## Calculated density, formation energy and net spin moment per atom of crystals that contain niobium

Listed below are 7 crystals that contain niobium together with their density, formation energy and net spin moment per atom. These values were obtained from calculations with vdW-DF-C09 performed in SIESTA 5.4.2. The mean atomic mass given in the table was not a result of the calculations but followed directly from the chemical formula.

| crystal | structure | density (g/cm³) | mean atomic mass (u) | formation energy (eV/atom) | net moment per atom (μB) |
|---|---|---|---|---|---|
| NbFeO4 | I-4m2 | 4.80 | 35 | -2.15 | 0.769 |
| NbV2RuO8 | C2/m | 5.71 | 35 | -2.50 | 0.047 |
| NbV2IrO8 | C2/m | 6.86 | 43 | -2.41 | 0.138 |
| NbCrO4 | I-4m2 | 4.89 | 35 | -2.49 | 0.490 |
| TiNbV2O8 | C2/m | 4.91 | 31 | -2.96 | 0.247 |
| TiNbPb2O6 | P4/mmm | 8.47 | 65 | -2.47 | 0.000 |
| NbMnO4 | I-4m2 | 4.92 | 35 | -2.36 | 0.642 |

Among these crystals, TiNbPb2O6 had the smallest net spin moment per atom (0.000 μB) and NbFeO4 the largest (0.769 μB). A tendency was apparent for the net spin moment per atom to be smaller in crystals whose density was higher. An exception to this tendency was NbV2IrO8: its density was higher than that of NbV2RuO8 (6.86 g/cm³ against 5.71 g/cm³), yet its net spin moment per atom was larger (0.138 μB against 0.047 μB). With values of density of 4.91 g/cm³ and 4.92 g/cm³, TiNbV2O8 and NbMnO4 were almost alike in this respect, yet their net spin moment per atom was clearly different: 0.247 μB for TiNbV2O8 and 0.642 μB for NbMnO4.